Results on minimum direct gap, density, mean nearest-neighbour distance and effective electron mass for crystals of 5 elements

So far, 15 crystals of 5 elements have been calculated with r2SCAN in GPAW 26.7.0, and their minimum direct gap, density, mean nearest-neighbour distance and effective electron mass are listed in the table.

```
crystal	structure	minimum direct gap (eV)	density (g/cm³)	mean nearest-neighbour distance (Å)	electron mass (mₑ)
Rb2SnI4BrCl	I4mm	0.758	4.157	2.9953	0.3
Zn4Hg2Te4SeS	C2	0.697	6.342	2.5572	0.1
AlGaCu2Te2Se2	C2	0.866	5.390	2.4744	0.1
Mg3ZnCd2Se3S3	Cm	2.246	3.915	2.4583	0.2
SiGeSn2Se4S4	C2	2.279	3.880	2.2685	0.4
BaSrZrSnO6	F-43m	5.114	6.252	2.2287	0.5
BaSrZrTiO6	F-43m	2.848	5.691	2.1671	0.6
BaSrHfTiO6	F-43m	2.921	6.815	2.1649	0.7
NaLaHfTiO6	F-43m	2.907	6.359	2.1257	0.7
CsCdCO3F	P-6m2	2.143	4.916	1.8399	0.4
KSrCO3F	P-6m2	4.740	3.057	1.8269	0.6
NaSrCO3F	P-6m2	4.180	2.941	1.8046	0.7
NaCdCO3F	P-6m2	2.976	3.918	1.7196	0.5
CsKPbH6O6	R3	2.884	4.392	1.3095	0.5
CsKHfH6O6	R3	5.670	4.234	1.3002	0.5
```

At 5.670 eV, the minimum direct gap of CsKHfH6O6 is the largest in the set, while Zn4Hg2Te4SeS comes lowest with 0.697 eV. In general, the mean nearest-neighbour distance is smaller where the minimum direct gap is larger, with some exceptions. Against this trend, BaSrZrSnO6 has a larger minimum direct gap than CsKPbH6O6 (5.114 eV and 2.884 eV), but its mean nearest-neighbour distance of 2.2287 Å is larger than the 1.3095 Å of CsKPbH6O6.